### Density and minimum optical phonon frequency, calculated for crystals that contain strontium

Using SevenNet-l3i5 in SevenNet 0.13.0, the density and minimum optical phonon frequency were calculated for 6 crystals that contain strontium, and the results are tabulated below.

\begin{tabular}{lrr}
\hline
crystal & density (g/cm³) & min. optical phonon at Γ (cm⁻¹) \\
\hline
SrZnTeO (Cmcm) & 5.483 & -125 \\
SrSn3 (Cu3Au type) & 6.388 & -39 \\
Sr2TiBiSe6 (P4/mmm) & 5.085 & -145 \\
Sr2NbGaO6 (P4/mmm) & 5.549 & -89 \\
Ba2SrZr3O9 (Pmm2) & 5.670 & 49 \\
Sr3MgO (Pm-3m) & 3.240 & 82 \\
\hline
\end{tabular}

In this table the minimum optical phonon frequency and the density show no clear relation. The highest density belongs to SrSn3 and the lowest density to Sr3MgO.

Phonon frequencies listed as negative are imaginary. Where they occur, the structure is not stable in this form. Some of these crystals exist only on paper, and calculations like these do not show which of them can be made.